Crystals that contain titanium compared by densities of states near the Fermi level

Here we compare densities of states near the Fermi level for 10 crystals that contain titanium. The values come from calculations with optB86b-vdW, run in VASP. All structures come from an earlier relaxation with PBEsol. One column is different. The mean atomic mass comes from the formula, not from the calculations.

<table>
<tr><th>crystal</th><th>structure</th><th>DOS within 0.2 eV of the Fermi level (states/eV per atom)</th><th>mean atomic mass (u)</th></tr>
<tr><td>Sr2TiRuO6</td><td>I4/m</td><td>0.560</td><td>42.02</td></tr>
<tr><td>TiVNiGe</td><td>Pmn2_1</td><td>1.060</td><td>57.53</td></tr>
<tr><td>ZrTiCu2</td><td>Amm2</td><td>1.181</td><td>66.55</td></tr>
<tr><td>Zr2HfTi2N5</td><td>R3m</td><td>0.365</td><td>52.67</td></tr>
<tr><td>TiTaGe2O6</td><td>Fm-3m</td><td>0.441</td><td>47.01</td></tr>
<tr><td>TiZn3</td><td>Cu3Au type</td><td>0.781</td><td>61.00</td></tr>
<tr><td>TiSi2</td><td>Fddd</td><td>0.365</td><td>34.68</td></tr>
<tr><td>TiMoSi2Ge2</td><td>C2</td><td>0.459</td><td>57.54</td></tr>
<tr><td>Ti3TaSi3Ge</td><td>Pm</td><td>0.472</td><td>60.18</td></tr>
<tr><td>TiSi</td><td>Pnma</td><td>0.300</td><td>37.98</td></tr>
</table>

ZrTiCu2 has the highest density of states near the Fermi level in the table, at 1.181 states/eV per atom. TiSi has the lowest density of states near the Fermi level, at 0.300 states/eV per atom. Crystals with a higher density of states near the Fermi level mostly have a higher mean atomic mass as well. The trend is not strict. Not every crystal fits. Sr2TiRuO6 has a higher density of states near the Fermi level than Zr2HfTi2N5 (0.560 states/eV per atom against 0.365 states/eV per atom), but a lower mean atomic mass (42.02 u against 52.67 u). TiVNiGe and Ti3TaSi3Ge also break the pattern. TiVNiGe has the higher density of states near the Fermi level, 1.060 states/eV per atom against 0.472 states/eV per atom. Yet its mean atomic mass is lower: 57.53 u against 60.18 u. A mean density of states near the Fermi level of 0.399 states/eV per atom holds for the 4 crystals that contain silicon. The remaining crystals average 0.731 states/eV per atom.